For 8 films that contain aluminium, the table gives minimum direct gap and electron affinity. The values come from r2SCAN+D4 calculations that I run in VASP. For the structures, I rely on relaxations done with PBEsol before the present calculations.

```
crystal          crystal structure    film  minimum direct gap (eV)  electron affinity (eV)
AlGa4Sb5(11-20)                R3m   8.7 Å                      1.3                   3.985
Al4C3(11-20)                  R-3m   8.3 Å                      1.4                   3.688
InAlSb2(11-20)                P3m1   8.9 Å                      1.6                   3.861
Al3InN4(11-20)                P3m1   8.0 Å                      1.8                   3.721
Al2GaInN4(010)                  Cm   8.1 Å                      1.8                   3.820
Al2AsP(11-20)                  R3m   3.9 Å                      2.5                   3.686
LiAlO2(11-20)                 R-3m   4.2 Å                      3.1                   2.369
Al2O3(100)                    C2/m  11.5 Å                      5.4                   2.058
```

Crystals with a larger minimum direct gap mostly have a smaller electron affinity, though not without exception. Al2GaInN4(010) and Al4C3(11-20) go against this: Al2GaInN4(010) has the larger minimum direct gap (1.8 eV against 1.4 eV), yet its electron affinity is larger, 3.820 eV against 3.688 eV. The electron affinity ranges from 2.058 eV for Al2O3(100) up to 3.985 eV for AlGa4Sb5(11-20).